The values of electron affinity and band gap shown here for 9 films that contain silicon come from LDA calculations carried out in GPAW 26.7.0.

```
crystal	crystal structure	film	electron affinity (eV)	band gap (eV)
Si2N2O(010)	Cmc2_1	5.5 Å	3.96	2.62
SiSe2O6(010)	P2_1/c	6.5 Å	4.84	2.46
SiGe3(10-10)	P6_3mc	3.4 Å, H-capped	3.33	1.66
SiGe4(100)	C2/m	5.7 Å, H-capped	3.50	1.52
Si3Ge(11-20)	P3m1	9.6 Å, H-capped	3.59	1.18
SiGe(110)	zinc blende	7.8 Å, H-capped	3.55	1.13
SiGe2(100)	Pmn2_1	7.8 Å, H-capped	3.53	1.11
SiGeSn2(11-20)	R3m	6.3 Å, H-capped	3.82	1.03
Si2GeSn(100)	Pmma	6.0 Å, H-capped	3.95	0.66
```

In this set, Si2GeSn(100) has the smallest band gap, at 0.66 eV, and Si2N2O(010) the largest band gap, at 2.62 eV. Knowing the band gap of a crystal in this table tells one little about its electron affinity.